### Calculated electron affinity and minimum direct gap for films with (11-20) faces

Table of electron affinity and minimum direct gap, calculated with WC in PySCF, covering 10 films with (11-20) faces. These calculations use geometries relaxed earlier with PBE.

```
crystal,crystal structure,film,electron affinity (eV),minimum direct gap (eV)
CsKBr2(11-20),R-3m,9.9 Å,1.7,3.77
AlInP2(11-20),R3m,8.1 Å,4.2,1.76
Cd2TeSe(11-20),P3m1,9.1 Å,3.9,1.45
InP(11-20),wurtzite,8.4 Å,4.0,1.43
Hg2TeSe(11-20),P3m1,6.9 Å,4.2,1.14
InBP2(11-20),P3m1,3.7 Å,4.5,0.87
AlBAs2(11-20),–,"9 Å, As at the surface",4.5,0.83
Al5B5As8P2(11-20),–,"9 Å, P at the surface",4.7,0.78
Al5B5Sb2As8(11-20),–,"9 Å, Sb at the surface",4.4,0.76
AlInSbP(11-20),P3m1,6.4 Å,4.7,0.67
```

On the whole, crystals with a larger electron affinity have a smaller minimum direct gap, though not without exception. The trend fails for AlInP2(11-20) and InP(11-20). Although the electron affinity of AlInP2(11-20) is larger (4.2 eV, against 4.0 eV), its minimum direct gap is larger, at 1.76 eV against 1.43 eV. Mean minimum direct gap: 0.81 eV for the 4 crystals that contain boron, 1.70 eV for the rest.